### Crystals that contain thallium: calculated density of states near the Fermi level and formation energy

The table below lists the density of states near the Fermi level and formation energy of 14 crystals that contain thallium, which I calculated with PBE in GPAW 26.7.0. Unlike the other columns, the mean atomic mass came from the formula alone.

```
crystal            structure  mean atomic mass (u)  DOS within 0.2 eV of the Fermi level (states/eV per atom)  formation energy (eV/atom)
MnTl2CoCl6             P-3m1                    74                                                       0.74                      -0.920
CsTlF3      cubic perovskite                    79                                                       0.20                      -2.176
AlTlSeS               P4/mmm                    86                                                       0.44                      -0.250
Al2Tl              CdI2 type                    86                                                       0.44                       0.254
CsTlCl3     cubic perovskite                    89                                                       0.21                      -1.348
GaTlSeS               P4/mmm                    96                                                       0.43                      -0.253
InTlSeS               P4/mmm                   108                                                       0.49                      -0.319
CsTlBr3     cubic perovskite                   115                                                       0.24                      -1.214
K2TlAuI6              P4/mmm                   124                                                       0.33                      -0.794
MnTl2CoI6              P-3m1                   128                                                       0.75                      -0.450
Zn3TlPt3Sn              Amm2                   138                                                       0.28                      -0.198
AlTlBi2               P4/mmm                   162                                                       0.56                       0.122
GaTlBi2                 P3m1                   173                                                       0.20                       0.129
TlPb3                  Fm-3m                   206                                                       0.62                       0.029
```

In this table the density of states near the Fermi level and the formation energy showed no clear relation. Down one group, the density of states near the Fermi level did not move consistently in one direction, as the series AlTlSeS 0.44 states/eV per atom, GaTlSeS 0.43 states/eV per atom, InTlSeS 0.49 states/eV per atom showed.